### Table of formation energy, density of states near the Fermi level and volume per atom for crystals that contain zirconium

All values in the table below are results of calculations with PBEsol in VASP 6.6.1. They give the formation energy, density of states near the Fermi level and volume per atom of 8 crystals that contain zirconium.

| crystal | structure | formation energy (eV/atom) | DOS within 0.2 eV of the Fermi level (states/eV per atom) | volume per atom (Å³) |
|---|---|---|---|---|
| MgZr | R-3m | 0.06 | 0.6 | 21.72 |
| ZrNbN2 | Pmm2 | -1.44 | 0.5 | 11.32 |
| ZrMo3C2N2 | P-3m1 | -0.34 | 0.4 | 10.71 |
| BaZrPb6 | P4/mmm | -0.20 | 0.7 | 28.93 |
| Zr2AlRh4Pb | R-3m | -0.74 | 0.6 | 16.49 |
| Zr3CN2 | I4/mmm | -1.66 | 0.3 | 12.13 |
| ZrCoSiGe | Pm | -0.45 | 0.5 | 15.13 |
| ZrNb3Si4 | Pm | -0.72 | 0.5 | 15.63 |

The highest density of states near the Fermi level in the table belongs to BaZrPb6, with 0.7 states/eV per atom, and the lowest to Zr3CN2, with 0.3 states/eV per atom. Crystals with a larger volume per atom tend to have a higher density of states near the Fermi level as well.

The tendency does not hold for Zr3CN2 and ZrNbN2. With a volume per atom of 12.13 Å³, Zr3CN2 exceeds ZrNbN2 (11.32 Å³), but the density of states near the Fermi level of Zr3CN2, 0.3 states/eV per atom, is lower than that of ZrNbN2, 0.5 states/eV per atom. Of the crystals listed, 3 contain nitrogen. Their mean density of states near the Fermi level is 0.4 states/eV per atom, while that of the others is 0.6 states/eV per atom.